**Data on crystals that contain yttrium: minimum direct gap, effective electron mass and volume per atom**

Calculated with PBEsol in VASP, the minimum direct gap, effective electron mass and volume per atom of 9 crystals that contain yttrium are set out below. Unlike the other values, the mean atomic mass is fixed by the formula and was not calculated.

```
crystal    structure  mean atomic mass (u)  minimum direct gap (eV)  electron mass (mₑ)  volume per atom (Å³)
YTlO3            R32                 68.26                     1.35               0.257                  14.5
Y3In2N5         R-3m                 56.64                     0.99               0.307                  13.6
YSc3In2N6       Amm2                 44.79                     0.82               0.373                  12.2
Y2Ga5N7         R-3m                 44.61                     1.16               0.273                  10.8
YAl2In2N5      I-4m2                 44.25                     1.00               0.165                  13.7
YV2BiO8          I-4                 43.98                     2.45               2.166                  12.1
LuYAl2O6      P4/mmm                 41.38                     3.54               0.446                   9.8
YSc2Ga2N5       Immm                 38.83                     0.94               0.351                  11.3
YSc2AlO6          R3                 30.18                     4.46               1.638                  11.4
```

The largest volume per atom in the table belongs to YTlO3, at 14.5 Å³, and the smallest to LuYAl2O6, at 9.8 Å³. Crystals with a larger volume per atom tend to have a higher mean atomic mass as well. The tendency does not hold for YAl2In2N5 and YSc3In2N6. Here the crystal with the larger volume per atom, YAl2In2N5 (13.7 Å³ against 12.2 Å³), has the lower mean atomic mass (44.25 u against 44.79 u). Another exception is found for YV2BiO8 and Y2Ga5N7. Of the two, YV2BiO8 has the larger volume per atom, at 12.1 Å³ against 10.8 Å³, but its mean atomic mass (43.98 u) is lower than that of Y2Ga5N7 (44.61 u). Taking the 3 crystals that contain indium separately gives a mean volume per atom of 13.2 Å³, while the remaining crystals average 11.7 Å³.